Below are the change in volume per atom, distance to the site's neighbours and maximum gap near the Fermi level of 11 gold-doped crystals. They come from PBE calculations in VASP 6.6.1.

| crystal | crystal structure | defect | change in volume (%) | mean distance to neighbours (Å) | max. gap near the Fermi level (eV) |
|---|---|---|---|---|---|
| Mg2Pb4SeS5 | P3m1 | Au-doped, cell of 36 atoms | -1.29 | 2.9262 | 0.77 |
| Cd2SeS | P3m1 | Au-doped, cell of 36 atoms | -0.72 | 2.5559 | 0.51 |
| CdZnS2 | P-4m2 | Au-doped, −1.5% biaxial strain in the (001) plane, cell of 32 atoms | -0.36 | 2.4905 | 0.97 |
| ZnTe | zinc blende | Au-doped, cell of 32 atoms | 0.20 | 2.7274 | 0.85 |
| TiPtSi | half-Heusler | Au-doped, cell of 24 atoms | 0.79 | 2.6025 | 0.90 |
| TiNiSn | I-4m2 | Au-doped, +0.75% biaxial strain in the (001) plane, cell of 24 atoms | 1.50 | 2.7064 | 0.31 |
| MgZnO2 | P-4m2 | Au-doped, +2% biaxial strain in the (001) plane, cell of 32 atoms | 1.65 | 2.2844 | 0.91 |
| ZnO | zinc blende | Au-doped, cell of 32 atoms | 1.79 | 2.2815 | 0.41 |
| MgO | Pm-3n | Au-doped, cell of 24 atoms | 2.42 | 2.2848 | 1.76 |
| Mg4ZnO5 | R-3m | Au-doped, cell of 40 atoms | 2.73 | 2.2997 | 0.62 |
| MgF2 | rutile | Au-doped, +1.5% biaxial strain in the (001) plane, cell of 24 atoms | 3.76 | 2.2669 | 2.35 |

In most cases, a larger distance to the site's neighbours goes with a smaller change in volume per atom. An exception is Au-doped TiNiSn. Its distance to the site's neighbours of 2.7064 Å is larger than the 2.4905 Å of Au-doped CdZnS2. Its change in volume per atom of 1.50 % is larger than the -0.36 % of Au-doped CdZnS2. The distance to the site's neighbours of Au-doped MgZnO2 (2.2844 Å) is close to that of Au-doped MgF2 (2.2669 Å). The change in volume per atom, however, is 1.65 % for Au-doped MgZnO2 and 3.76 % for Au-doped MgF2. The largest distance to the site's neighbours in the table belongs to Au-doped Mg2Pb4SeS5 (2.9262 Å). The smallest distance to the site's neighbours belongs to Au-doped MgF2 (2.2669 Å).